# Calculated Debye temperature, longitudinal speed of sound, density and bulk modulus for crystals of space group Amm2

Listed below are 14 crystals of space group Amm2 together with their Debye temperature, longitudinal speed of sound, density and bulk modulus. The values come from PET-MAD-S 1.6 calculations performed in UPET.

| crystal | elastic Debye temperature (K) | longitudinal speed of sound (km/s) | density (g/cm³) | bulk modulus (GPa) |
|---|---|---|---|---|
| Ta2Si3Ge | 491.4 | 5.8 | 9.77 | 152.88 |
| Mo2Si3Ge | 676.7 | 7.7 | 7.04 | 183.66 |
| ZrTi2TaSi8 | 555.3 | 6.9 | 5.52 | 135.76 |
| VAlPb2O6 | 382.1 | 4.7 | 8.30 | 109.62 |
| Zn4In2CuAgSe8 | 231.1 | 4.0 | 5.50 | 56.71 |
| SrCa3Zn2P4 | 268.5 | 4.7 | 2.87 | 41.80 |
| Zn4AlGaAg2Se8 | 241.0 | 4.1 | 5.28 | 57.65 |
| PdPtGe | 199.5 | 3.9 | 13.51 | 164.69 |
| Mg4H7F | 658.2 | 7.7 | 1.68 | 57.64 |
| ThLaW2B8 | 607.8 | 6.6 | 10.11 | 200.99 |
| AlGa3SbP3 | 364.5 | 5.4 | 4.18 | 68.60 |
| VTlF8 | 279.4 | 3.9 | 5.07 | 49.45 |
| In4As3P | 237.7 | 4.1 | 5.35 | 57.81 |
| AlInB2P4 | 560.5 | 7.4 | 3.56 | 103.50 |

Of all entries, PdPtGe shows the highest density (13.51 g/cm³). At the other end stands Mg4H7F, with 1.68 g/cm³. The densities and bulk moduli broadly follow each other: where the density is higher, the bulk modulus is mostly higher too. Zn4In2CuAgSe8 and AlInB2P4 run counter to this tendency. Zn4In2CuAgSe8 has the higher density of the two, 5.50 g/cm³ against 3.56 g/cm³, but a lower bulk modulus, 56.71 GPa against 103.50 GPa.